The table lists 15 crystals that contain gallium with their maximum zone-centre phonon frequency without LO shift, volume per atom and elastic constant C12. All values were calculated with PET-MAD-S 1.6 in UPET.

```
crystal     structure  max. phonon at Γ, no LO shift (cm⁻¹)  volume per atom (Å³)  C12 (GPa)
Mg3GaP          Pm-3m                                 485.3                  22.7         20
Mg4GaBi          R-3m                                 254.2                  25.0         23
K2Mg3Ga3          R3m                                 226.3                  23.3         23
GaInSb2          P3m1                                 204.8                  32.0         30
GaInBi2          R-3m                                 104.1                  28.4         30
Ga6Sb3AsP2       P3m1                                 355.1                  24.9         34
GaIn4As5          I-4                                 232.6                  27.2         37
GaBAsP           P3m1                                 664.0                  16.8         42
Ga7AsP6           R3m                                 382.8                  20.6         44
Ga2TeS           R-3m                                 180.2                  21.5         46
Al2Ga2InP5        R3m                                 469.8                  21.4         46
Al2GaP2N         P3m1                                 599.1                  16.9         54
LaGaRu         P4/nmm                                 220.1                  23.0         60
ScAlGa2S6          R3                                 372.3                  18.7         74
Al3GaInN5         R3m                                 830.0                  11.6        107
```

As a tendency, the volume per atom is smaller in crystals whose maximum zone-centre phonon frequency without LO shift is higher. Mg4GaBi and Ga2TeS break the tendency. With 254.2 cm⁻¹, Mg4GaBi has a higher maximum zone-centre phonon frequency without LO shift than Ga2TeS, which has 180.2 cm⁻¹. Yet the volume per atom of Mg4GaBi, 25.0 Å³, is larger than that of Ga2TeS, 21.5 Å³. The 4 crystals that contain aluminium have a mean volume per atom of 17.1 Å³. The others have a mean of 24.1 Å³. The volume per atom is largest for GaInSb2 (32.0 Å³) and smallest for Al3GaInN5 (11.6 Å³).